Computed maximum shift of a host atom and outward shift of the neighbours for point defects in crystals that contain magnesium

This table collects the maximum shift of a host atom and outward shift of the neighbours of 12 point defects in crystals that contain magnesium. Each value was calculated in SevenNet with SevenNet-0+D3(BJ).

| crystal | crystal structure | defect | max. shift of a host atom (Å) | mean outward shift of neighbours (Å) |
|---|---|---|---|---|
| Mg2Zn3O5 | Imm2 | Mg-on-Zn antisite (site 2 of 2), cell of 30 atoms | 0.021 | -0.018 |
| Mg2Zn5O7 | R3m | Zn-on-Mg antisite (site 1 of 2), cell of 42 atoms | 0.039 | 0.022 |
| Mg2TiGeO6 | R3 | Ti-on-Ge antisite, cell of 40 atoms | 0.049 | 0.038 |
| Mg4HfTiO8 | P222_1 | O vacancy (site 1 of 4), cell of 27 atoms | 0.089 | 0.001 |
| MgAl2SiO6 | P-3m1 | Mg-on-Al antisite, cell of 40 atoms | 0.121 | 0.110 |
| KMgF3 | cubic perovskite | Mg vacancy, cell of 39 atoms | 0.164 | 0.092 |
| Mg3Zn4O7 | R3m | O vacancy (site 1 of 7), cell of 41 atoms | 0.185 | -0.146 |
| Mg4Hg2Te3Se3 | P3m1 | Te-on-Se antisite (site 1 of 3), cell of 48 atoms | 0.220 | 0.125 |
| MgZn5O6 | P3m1 | O vacancy (site 3 of 6), cell of 35 atoms | 0.314 | -0.112 |
| MgZnO2 | P3m1 | Mg vacancy (site 3 of 3), cell of 35 atoms | 0.524 | 0.285 |
| Mg3Zn2O5 | C2/m | O vacancy (next to 5 Mg and 1 Zn), cell of 29 atoms | 0.596 | -0.032 |
| MgZn4Se4S | R3m | Se vacancy (site 1 of 4), cell of 29 atoms | 0.757 | -0.551 |

Of all entries, the Mg vacancy in MgZnO2 shows the largest outward shift of the neighbours and the Se vacancy in MgZn4Se4S the smallest, with values of 0.285 Å and -0.551 Å. Here the outward shift of the neighbours varies without clear regard to the maximum shift of a host atom.